**Computed maximum atomic spin moment and mean nearest-neighbour distance for crystals of four elements**

The maximum atomic spin moment and mean nearest-neighbour distance reported here for 12 crystals of four elements are calculated values. I obtained them with RPBE, as implemented in SIESTA, and list them in the table. The mean atomic mass follows from the formula and does not depend on the calculations.

```
crystal             max. spin moment of an atom (μB)  mean nearest-neighbour distance (Å)  mean atomic mass (u)
HfNi2SnO6 (R3)                                 1.599                                2.078                  51.1
HfTiV2O8 (P2)                                  1.109                                1.933                  38.0
La2FeBiO6 (P-6m2)                              3.870                                2.221                  63.9
Ti2MnCdO6 (R-3)                                4.484                                1.956                  35.9
Rb4CuPBr3 (P-6m2)                              0.001                                3.193                  75.1
Zr3CoPd2Ge3 (Amm2)                             0.686                                2.608                  84.8
HfNbV2O8 (P2)                                  1.560                                1.981                  41.8
ZrRuPb2O6 (P4mm)                               1.315                                2.157                  70.3
MnCu2SnS4 (I-4)                                4.348                                2.397                  53.6
LaFeBiO (P4/nmm)                               2.989                                2.611                 104.9
VAlCu4O8 (P2/m)                                0.001                                1.934                  32.9
CoPd4PtSi3 (Pm)                                1.229                                2.465                  84.9
```

The mean atomic masses and maximum atomic spin moments in the table do not vary together in any evident manner. I find a mean maximum atomic spin moment of 0.890 μB for the 3 crystals that contain vanadium, and of 2.280 μB for the rest. I note that such calculations cannot tell whether each of these crystals can actually be made, and some exist only as hypothetical structures.